## Point defects in crystals that contain calcium and their density of states near the Fermi level and maximum shift of a host atom

This table covers 9 point defects in crystals that contain calcium. It shows the density of states near the Fermi level and maximum shift of a host atom of each. The values were computed with PBEsol, using the unnamed code.

```
crystal     crystal structure                                      defect  DOS within 0.4 eV of the Fermi level (states/eV per atom)  max. shift of a host atom (Å)
CaMg2                P6_3/mmc  Mg vacancy (6-fold site), cell of 35 atoms                                                       0.68                            0.1
CaAu2Ge2               I4/mmm         Ca-on-Au antisite, cell of 25 atoms                                                       0.30                            0.2
CaFe2As2               I4/mmm            C interstitial, cell of 26 atoms                                                       0.65                            0.4
CaHfAg2Sb4               P4mm           Ca interstitial, cell of 33 atoms                                                       0.31                            2.1
CaMg14Nb                P-6m2           Ca interstitial, cell of 49 atoms                                                       0.59                            4.4
CaB3C3                    R3m            H interstitial, cell of 29 atoms                                                       0.26                            0.6
Ca2AgAuSb4              P-4m2                Au vacancy, cell of 31 atoms                                                       0.51                            0.1
SrCaIr3O8                 R3m                Ir vacancy, cell of 25 atoms                                                       0.61                            0.4
BaSrCa8                  P4/m           Ca interstitial, cell of 31 atoms                                                       1.30                            1.5
```

No clear link between the density of states near the Fermi level and the maximum shift of a host atom appears in this table. Of all crystals here, the Ca interstitial in BaSrCa8 has the highest density of states near the Fermi level. Its value is 1.30 states/eV per atom. The lowest density of states near the Fermi level is that of the H interstitial in CaB3C3, at 0.26 states/eV per atom.